**A table of minimum direct gap and electron affinity for films that contain oxygen**

The table lists the minimum direct gap and electron affinity of 11 films that contain oxygen, all calculated with r2SCAN+D4 in VASP. The geometries were taken from an earlier relaxation with PBEsol, a method different from the one used here.

| crystal | crystal structure | film | minimum direct gap (eV) | electron affinity (eV) |
|---|---|---|---|---|
| Mg2ZnO3(10-10) | P-3m1 | 10.4 Å | 0.36 | 3.67 |
| Bi2SeO2(101) | I4/mmm | 7.4 Å | 2.21 | 2.78 |
| CdO(11-20) | wurtzite | 7.3 Å | 1.05 | 5.12 |
| TeO2(101) | P4_32_12 | 8.1 Å | 2.66 | 3.62 |
| SiO2(001) | P4_32_12 | 7.0 Å | 4.22 | 4.20 |
| BeO(11-20) | wurtzite | 10.8 Å | 6.85 | 0.86 |
| LiAlO2(11-20) | R-3m | 8.4 Å | 4.16 | 1.92 |
| Al2O3(100) | C2/m | 11.5 Å | 5.36 | 2.06 |
| In2O3(0001) | R-3c | 9.7 Å | 1.96 | 4.81 |
| CdBiBrO2(010) | P2_1/m | 8.4 Å | 3.34 | 3.23 |
| LiGaO2(11-20) | R-3m | 8.7 Å | 3.21 | 3.06 |

The largest minimum direct gap belongs to BeO(11-20) (6.85 eV) and the smallest to Mg2ZnO3(10-10) (0.36 eV). The electron affinity and the minimum direct gap largely run against each other: a larger electron affinity usually comes with a smaller minimum direct gap. One exception is SiO2(001), which has a larger electron affinity than Bi2SeO2(101) (4.20 eV against 2.78 eV) but a larger minimum direct gap (4.22 eV against 2.21 eV).